Exercise: comparing mean nearest-neighbour distance and formation energy across crystals that contain arsenic

Let us work through a set of 8 crystals that contain arsenic. Their mean nearest-neighbour distance and formation energy were calculated with UPET 0.3.1 at the PET-MAD-S 1.6 level and are listed below. The mean atomic mass listed here follows from the formula and does not depend on the calculations.

| crystal | mean atomic mass (u) | mean nearest-neighbour distance (Å) | formation energy (eV/atom) |
|---|---|---|---|
| RuAs2 (Pnnm) | 83.64 | 2.457 | -0.4380 |
| In5AsP4 (Imm2) | 77.29 | 2.564 | -0.3742 |
| Al2Ga3InAs6 (Cm) | 68.96 | 2.465 | -0.4683 |
| BeGeAs2 (I-42d) | 57.87 | 2.306 | -0.2358 |
| ScAl2BAs4 (P3m1) | 51.18 | 2.343 | -0.3664 |
| Al3As2P (P3m1) | 43.63 | 2.415 | -0.6488 |
| B3SbAsP (P3m1) | 43.35 | 2.042 | 0.0067 |
| Al4B2As5N (P3m1) | 43.18 | 2.173 | 0.0384 |

Comparing the columns, crystals with a higher mean atomic mass mostly have a larger mean nearest-neighbour distance as well. A departure from this is found for BeGeAs2 and Al3As2P. Although the mean atomic mass of BeGeAs2 is higher (57.87 u versus 43.63 u), its mean nearest-neighbour distance is smaller (2.306 Å versus 2.415 Å). Of all the crystals listed, In5AsP4 has the largest mean nearest-neighbour distance, 2.564 Å, while B3SbAsP has the smallest, 2.042 Å.